## Calculated work function and density of states near the Fermi level of films with (001) faces

For 11 films with (001) faces, the work function and density of states near the Fermi level were calculated with r2SCAN, using VASP 6.6.1. The results are gathered in the table below. The crystal structures were relaxed beforehand with PBEsol, a different method from the one used for these values.

| crystal | crystal structure | film | work function (eV) | DOS within 0.2 eV of the Fermi level (states/eV per atom) |
|---|---|---|---|---|
| Ti4VCN4(001) | Immm | 7.4 Å | 3.19 | 0.55 |
| NiS2(001) | Pa-3 | 11.0 Å | 4.97 | 0.67 |
| Nb2W5(001) | C2/m | 15.7 Å | 3.84 | 0.62 |
| Ti2N(001) | I4_1/amd | 6.6 Å | 3.59 | 0.57 |
| Cu(001) | fcc | 7.1 Å | 4.58 | 0.35 |
| ZrSi2(001) | Cmcm | 3.7 Å | 4.15 | 0.48 |
| LaTe(001) | rock salt | 6.4 Å | 3.04 | 0.46 |
| LaC2(001) | – | 13 Å, C at the surface | 3.86 | 0.32 |
| AlMoB(001) | Cmcm | 7.7 Å | 4.40 | 0.46 |
| NiSi(001) | Pmmn | 14.0 Å | 4.61 | 0.38 |
| ZrN(001) | rock salt | 20.5 Å | 2.05 | 0.33 |

No clear connection between the density of states near the Fermi level and the work function can be seen among the crystals listed. The density of states near the Fermi level ranges from 0.32 states/eV per atom for LaC2(001) to 0.67 states/eV per atom for NiS2(001).